Band gap and effective hole mass in crystals that contain antimony, calculated values

The table lists the band gap and effective hole mass of 8 crystals that contain antimony, calculated with SCAN in VASP. All structures come from an earlier relaxation with r2SCAN.

```
crystal	band gap (eV)	hole mass (mₑ)
YSbO4 (I4_1/amd)	3.0	1.8
Al5GaSbAs3P2 (Cm)	1.2	0.3
Al3Sb2As (Cc)	1.4	0.2
Ge3Sb2Te3Se3 (Cm)	0.4	0.2
Al3Sb2As (Cm)	1.1	0.2
Al4Sb3As (R3m)	0.7	0.2
Al2Ga5InSb2P6 (Fmm2)	0.9	0.2
AlGa2SbAs2 (Cm)	0.7	0.1
```

The largest band gap is found for YSbO4 and the smallest for Ge3Sb2Te3Se3, with 3.0 eV and 0.4 eV. A larger effective hole mass mostly goes with a larger band gap. Compared with AlGa2SbAs2, Ge3Sb2Te3Se3 has the larger effective hole mass (0.2 mₑ against 0.1 mₑ) and still the smaller band gap (0.4 eV against 0.7 eV).